Table of minimum optical phonon frequency and bulk modulus for crystals that contain copper

Calculations with PET-OMat-S+D3(BJ) in UPET provided the minimum optical phonon frequency and bulk modulus of the 11 crystals that contain copper listed here. Mean atomic masses are obtained from the chemical formula, not from the calculations.

| crystal | structure | mean atomic mass (u) | min. optical phonon at Γ (cm⁻¹) | bulk modulus (GPa) |
|---|---|---|---|---|
| LuCuBiI | P3m1 | 143.6 | 29.8 | 33 |
| GaCuI4 | C2/m | 106.8 | 34.1 | 23 |
| MnCdCu4Si2Se8 | Pm | 69.3 | 34.6 | 68 |
| ZnCdCu4Si2Se8 | Pm | 70.0 | 35.8 | 69 |
| AlInCu2O4 | R-3m | 41.6 | 43.8 | 145 |
| AlGaCu2Te4 | I-4 | 91.8 | 49.8 | 56 |
| LuCuIN | P3m1 | 94.9 | 57.8 | 80 |
| CuInS2 | P-4m2 | 60.6 | 58.9 | 73 |
| Al3CuP2Se2 | P-4m2 | 45.5 | 61.6 | 80 |
| YCuSe2 | P2_1/c | 77.6 | 62.3 | 72 |
| Cu2WSe2S2 | P2 | 76.1 | 78.5 | 34 |

Of the crystals listed, AlInCu2O4 has the highest bulk modulus (145 GPa) and GaCuI4 the lowest (23 GPa). Crystals with a higher bulk modulus mostly have a lower mean atomic mass. LuCuIN and MnCdCu4Si2Se8 run against this tendency. The bulk modulus is 80 GPa for LuCuIN and 68 GPa for MnCdCu4Si2Se8, but the mean atomic mass of LuCuIN, 94.9 u, is higher than that of MnCdCu4Si2Se8, 69.3 u. A mean bulk modulus of 94 GPa is found for the 3 crystals that contain aluminium, against 56 GPa for the remaining ones.